UPET 0.3.1 calculations with PET-MAD-S 1.6 provided the distance to the site's neighbours and change in volume per atom of the 6 point defects in crystals that contain tin in the table.

| crystal | crystal structure | defect | mean distance to neighbours (Å) | change in volume (%) |
|---|---|---|---|---|
| Sn2Pb3S5 | C2/m | I-doped, cell of 30 atoms | 3.268 | 3.686 |
| AuSn | NiAs type | Y-doped, cell of 32 atoms | 3.059 | 2.495 |
| SnPb2Se3 | P-3m1 | Te-doped, cell of 24 atoms | 3.189 | 1.587 |
| Si3Sn | P2/m | 16.7% P | 2.478 | -0.999 |
| Sn3Pb3SeS5 | Cm | 16.7% Li | 2.911 | -2.475 |
| Si3Sn5 | Cm | 5% C | 2.301 | -4.891 |

The distance to the site's neighbours and the change in volume per atom tend to increase together across the table. Contrary to this tendency, the change in volume per atom of Te-doped SnPb2Se3 (1.587 %) is smaller than that of Y-doped AuSn (2.495 %), even though the distance to the site's neighbours of Te-doped SnPb2Se3 (3.189 Å) is larger than that of Y-doped AuSn (3.059 Å). The 3 crystals in the table that contain lead differ in mean distance to the site's neighbours from the others: 3.123 Å compared with 2.613 Å.